## Ionisation energy, band gap, electron affinity and surface energy of films with (100) faces that contain fluorine

The table below lists the ionisation energy, band gap, electron affinity and surface energy of 10 films with (100) faces that contain fluorine. All values were calculated with r2SCAN in GPAW 26.7.0.

| crystal | crystal structure | film | ionisation energy (eV) | band gap (eV) | electron affinity (eV) | surface energy (J/m²) |
|---|---|---|---|---|---|---|
| BaCdSbF(100) | P4/nmm | 4.6 Å | 3.656 | 0.965 | 2.7 | 0.547 |
| SrAgSF(100) | P4/nmm | 8.1 Å | 3.945 | 1.246 | 2.7 | 0.816 |
| BaCdAsF(100) | P4/nmm | 8.8 Å | 3.619 | 1.254 | 2.4 | 0.675 |
| BaCdPF(100) | P4/nmm | 8.7 Å | 3.713 | 1.429 | 2.3 | 0.723 |
| YOF(100) | P4/nmm | 7.6 Å | 5.506 | 4.549 | 1.0 | 1.112 |
| SrBrF(100) | P4/nmm | 10.4 Å | 6.063 | 4.917 | 1.1 | 0.530 |
| BaClF(100) | P4/nmm | 8.7 Å | 6.593 | 5.877 | 0.7 | 0.484 |
| BaSrF4(100) | P4/nmm | 6.3 Å | 6.482 | 5.990 | 0.5 | 0.561 |
| KHF2(100) | I4/mcm | 8.2 Å | 8.591 | 7.744 | 0.8 | 0.293 |
| NaBF4(100) | Cmcm | 6.8 Å | 9.897 | 8.946 | 1.0 | 0.151 |

The band gap ranges from 0.965 eV for BaCdSbF(100) up to 8.946 eV for NaBF4(100). As a rough trend, the band gap is larger for crystals whose ionisation energy is higher.

An exception is BaCdSbF(100): its ionisation energy is higher than that of BaCdAsF(100) (3.656 eV against 3.619 eV), yet its band gap is smaller (0.965 eV against 1.254 eV). The mean band gap is 1.216 eV for the 3 crystals that contain cadmium and 5.610 eV for the others.